# Computed band gaps across crystals with the wurtzite structure

For 15 crystals with the wurtzite structure, the table gives band gaps. The values come from MS2 calculations that I run in GPAW 26.7.0. Before these calculations, PBEsol serves to relax the crystal structures. The mean atomic mass is not a calculated result. It follows from the formula alone.

| crystal | band gap (eV) | mean atomic mass (u) |
|---|---|---|
| CuSe | 0.0 | 71.26 |
| MgSe | 3.4 | 51.64 |
| GaN | 2.1 | 41.87 |
| NiSe | 0.0 | 68.83 |
| CdO | 0.0 | 64.20 |
| GaP | 1.8 | 50.35 |
| InN | 0.0 | 64.41 |
| BN | 5.7 | 12.41 |
| CuO | 0.0 | 39.77 |
| MgO | 3.8 | 20.15 |
| CdTe | 1.1 | 120.00 |
| SiC | 2.6 | 20.05 |
| SiGe | 0.8 | 50.36 |
| AlN | 4.5 | 20.49 |
| ZnO | 0.7 | 40.69 |

With one element going down a group (BN 5.7 eV, AlN 4.5 eV, GaN 2.1 eV, InN 0.0 eV), the band gap falls step by step. I see a tendency for the mean atomic mass to be lower in crystals whose band gap is larger. MgSe and CuO go against this: MgSe has the larger band gap (3.4 eV against 0.0 eV), yet its mean atomic mass is higher, 51.64 u against 39.77 u. The crystals that contain nitrogen (4 of them) have a mean band gap of 3.1 eV, the others one of 1.3 eV.